Gap between filled and empty levels and maximum atomic spin moment calculated for indium vacancies

Calculated values of gap between filled and empty levels and maximum atomic spin moment are given below for 9 indium vacancies. All were obtained with HSE06@PBE using GPAW. Structural relaxation was carried out in advance with PBEsol.

| crystal | crystal structure | defect | gap between filled and empty levels (eV) | max. spin moment of an atom (μB) |
|---|---|---|---|---|
| Ga2InN3 | I-4m2 | In vacancy, cell of 29 atoms | 0.5 | 0.220 |
| Al2GaInN4 | Pm | In vacancy, cell of 31 atoms | 0.5 | 0.233 |
| AlGaInN3 | Imm2 | In vacancy, cell of 29 atoms | 0.6 | 0.234 |
| AlGaInP3 | C2 | In vacancy (site 2 of 2), cell of 35 atoms | 0.7 | 0.128 |
| InAlN2 | Cm | In vacancy, +1% biaxial strain in the (10-10) plane, cell of 31 atoms | 0.9 | 0.232 |
| GaInO3 | Cm | In vacancy (4-fold site), cell of 29 atoms | 1.0 | 0.473 |
| Rb3InS3 | C2/m | In vacancy, cell of 27 atoms | 1.0 | 0.209 |
| AlInTeC | R3m | In vacancy, cell of 27 atoms | 1.1 | 0.234 |
| AlGaIn2N4 | Pc | In vacancy (site 2 of 2), cell of 31 atoms | 1.4 | 0.182 |

No systematic connection is found between the gap between filled and empty levels and the maximum atomic spin moment of the crystals listed.